Values of estimated Vickers hardness and Debye temperature calculated for crystals of two elements

The table lists the estimated Vickers hardness and Debye temperature of 14 crystals of two elements, calculated with PBE in SIESTA.

| crystal | estimated Vickers hardness (GPa) | elastic Debye temperature (K) |
|---|---|---|
| InSb (zinc blende) | 3.01 | 193 |
| GaAs (wurtzite) | 5.64 | 313 |
| Si3Sn (P3m1) | 6.65 | 406 |
| Si3Sn (P-4m2) | 7.36 | 426 |
| SiGe (Pmma) | 7.88 | 437 |
| SiGe (wurtzite) | 8.27 | 446 |
| SnC (zinc blende) | 12.18 | 454 |
| Si3Ge (P3m1) | 8.64 | 514 |
| Si3Ge (P-4m2) | 8.69 | 516 |
| BAs (zinc blende) | 18.37 | 664 |
| Si3N4 (P6_3/m) | 17.55 | 920 |
| Si3N4 (I-43d) | 21.96 | 1011 |
| BP (wurtzite) | 23.75 | 1051 |
| BN (wurtzite) | 57.90 | 1897 |

Ordered by Debye temperature, the crystals fall roughly into the same order of estimated Vickers hardness. One departure from this trend concerns Si3Ge (P3m1) and SnC. Although the Debye temperature of Si3Ge (P3m1) is higher (514 K versus 454 K), its estimated Vickers hardness is lower (8.64 GPa versus 12.18 GPa). Crystals that contain boron, 3 in number, average 33.34 GPa in estimated Vickers hardness, while the remainder average 9.80 GPa. Among these crystals, the estimated Vickers hardness is highest for BN (57.90 GPa) and lowest for InSb (3.01 GPa).